## Calculated formation energy and density of crystals of space group F-43m

Using SevenNet 0.13.0 at the SevenNet-0+D3(BJ) level, I obtained the formation energy and density for 14 crystals of space group F-43m, as tabulated below. I list the mean atomic mass for reference. It follows from the chemical formula rather than from the calculations.

```json
[
  {"crystal": "BaSrZrTiO6", "mean atomic mass (u)": 46.0, "formation energy (eV/atom)": -3.2851, "density (g/cm³)": 5.62},
  {"crystal": "MgSc4ZnO8", "mean atomic mass (u)": 28.4, "formation energy (eV/atom)": -3.2002, "density (g/cm³)": 3.93},
  {"crystal": "Li6PClO5", "mean atomic mass (u)": 14.5, "formation energy (eV/atom)": -2.2997, "density (g/cm³)": 2.26},
  {"crystal": "Li6PBrO5", "mean atomic mass (u)": 17.9, "formation energy (eV/atom)": -2.2814, "density (g/cm³)": 2.74},
  {"crystal": "Li6PIO5", "mean atomic mass (u)": 21.5, "formation energy (eV/atom)": -2.2103, "density (g/cm³)": 3.13},
  {"crystal": "SiGeO4", "mean atomic mass (u)": 27.5, "formation energy (eV/atom)": -2.1742, "density (g/cm³)": 2.40},
  {"crystal": "MgZnGa4O8", "mean atomic mass (u)": 35.5, "formation energy (eV/atom)": -2.0611, "density (g/cm³)": 5.56},
  {"crystal": "MgGa4CdO8", "mean atomic mass (u)": 38.8, "formation energy (eV/atom)": -1.9770, "density (g/cm³)": 5.76},
  {"crystal": "TaCdSbO6", "mean atomic mass (u)": 56.8, "formation energy (eV/atom)": -1.8261, "density (g/cm³)": 7.00},
  {"crystal": "MgIn4CdO8", "mean atomic mass (u)": 51.7, "formation energy (eV/atom)": -1.7530, "density (g/cm³)": 6.29},
  {"crystal": "TaZnSbO6", "mean atomic mass (u)": 51.6, "formation energy (eV/atom)": -1.6953, "density (g/cm³)": 6.40},
  {"crystal": "Cd4SiSnO8", "mean atomic mass (u)": 51.7, "formation energy (eV/atom)": -1.5524, "density (g/cm³)": 6.58},
  {"crystal": "HfSi5N8", "mean atomic mass (u)": 30.8, "formation energy (eV/atom)": -1.1112, "density (g/cm³)": 5.58},
  {"crystal": "Si5GeN8", "mean atomic mass (u)": 23.2, "formation energy (eV/atom)": -0.9972, "density (g/cm³)": 4.49}
]
```

The density ranges from 2.26 g/cm³ for Li6PClO5 to 7.00 g/cm³ for TaCdSbO6. In general, the density is higher where the mean atomic mass is higher, although the trend is not strict.

An exception is found for SiGeO4 and Li6PIO5: the mean atomic mass of SiGeO4 is higher (27.5 u against 21.5 u), yet its density is lower (2.40 g/cm³ against 3.13 g/cm³). For SiGeO4, the volume per atom is 19.0 Å³, compared with 11.4 Å³ for Li6PIO5. As density is mean atomic mass over volume per atom, this larger volume explains why SiGeO4 is the less dense crystal even though its atoms are heavier. Along the series Li6PClO5 2.26 g/cm³, Li6PBrO5 2.74 g/cm³, Li6PIO5 3.13 g/cm³, the density rises at every step.